### Minimum direct gaps across crystals that contain tin

The table below lists the minimum direct gaps of 19 crystals that contain tin, calculated with HSE06 in VASP 6.6.1. Each crystal structure had first been relaxed with r2SCAN, and these calculations build on that. The column for the mean atomic mass is taken from the formula rather than from the calculations.

| crystal | structure | mean atomic mass (u) | minimum direct gap (eV) |
|---|---|---|---|
| K2SnF6 | Fm-3m | 35 | 7.85 |
| Ti3SnO8 | Immm | 33 | 3.31 |
| MgCu2SnS4 | I-42m | 50 | 1.52 |
| K2SnBr6 | Fm-3m | 75 | 2.24 |
| Si3Sn | Fmm2 | 51 | 0.86 |
| Si3Ge2SnN8 | Cc | 33 | 4.39 |
| SiSn6O8 | F-43m | 58 | 2.57 |
| SnC3O8 | C2 | 24 | 4.86 |
| Si5Sn3 | Pmm2 | 62 | 0.43 |
| Ca3HfSnO7 | I4mm | 44 | 5.20 |
| Ag2HgSnTe2S2 | Fmm2 | 107 | 0.34 |
| KLaSn2O6 | P4/mmm | 51 | 3.75 |
| BaZrTiSnO6 | P4mm | 49 | 3.42 |
| Si9Sn | R3m | 37 | 1.05 |
| BeSnSb2 | I-42d | 93 | 0.83 |
| Ge4SnTe2S3 | R3m | 76 | 0.89 |
| TiPt2SnS8 | C2/m | 68 | 1.48 |
| Si3SnO8 | Immm | 28 | 5.67 |
| Si2Ge3Sn | Imm2 | 65 | 1.15 |

Crystals with a higher mean atomic mass mostly have a smaller minimum direct gap. K2SnBr6 does not fit this tendency. Its mean atomic mass is higher than that of Si3Sn (75 u against 51 u), yet its minimum direct gap is larger (2.24 eV against 0.86 eV). The same break in the trend shows up for SiSn6O8 and Si9Sn. Although SiSn6O8 has the higher mean atomic mass of the two (58 u versus 37 u), its minimum direct gap (2.57 eV) is larger than that of Si9Sn (1.05 eV). On average, the minimum direct gap comes to 4.61 eV for the 3 crystals that contain potassium and to 2.37 eV for the remaining ones.